# Films with (010) faces: surface energy and minimum direct gap

The table below lists the surface energy and minimum direct gap of 16 films with (010) faces. All values were calculated with PBE in CP2K.

```
crystal          crystal structure    film  surface energy (J/m²)  minimum direct gap (eV)
TaVO5(010)                  P2_1/m   7.5 Å                   0.50                    1.761
AlGaCu2O4(010)                C2/m   4.4 Å                   1.17                    0.694
Pb5TeS4(010)                  C2/m   6.5 Å                   0.50                    0.313
ZrWN2O2(010)                    Pc  10.2 Å                   0.17                    2.144
SrSiN2(010)                 P2_1/c  10.9 Å                   1.44                    2.123
ZnGeN2(010)                 Pna2_1   6.5 Å                   1.54                    1.687
AlGaIn2Sb4(010)                 Cm  11.4 Å                   0.40                    0.594
Sc5InN6(010)                  Cmmm   6.8 Å                   1.18                    0.840
MgZn2O3(010)                  Imm2  19.6 Å                   0.94                    1.466
BaSeS(010)                      Cc   7.4 Å                   0.57                    0.995
Ge2N2O(010)                 Cmc2_1   8.8 Å                   1.45                    1.621
Ti2N2O(010)                     Cc   5.2 Å                   1.22                    1.583
HfSnO4(010)                   Cmmm   6.9 Å                   0.99                    2.442
VInO4(010)                    P2/c  17.2 Å                   0.46                    1.608
LaTaO4(010)                 Cmc2_1  22.5 Å                   0.69                    3.543
TiGeO4(010)                   Cmmm   9.8 Å                   0.96                    0.629
```

In this table, the surface energy and the minimum direct gap show no clear relation.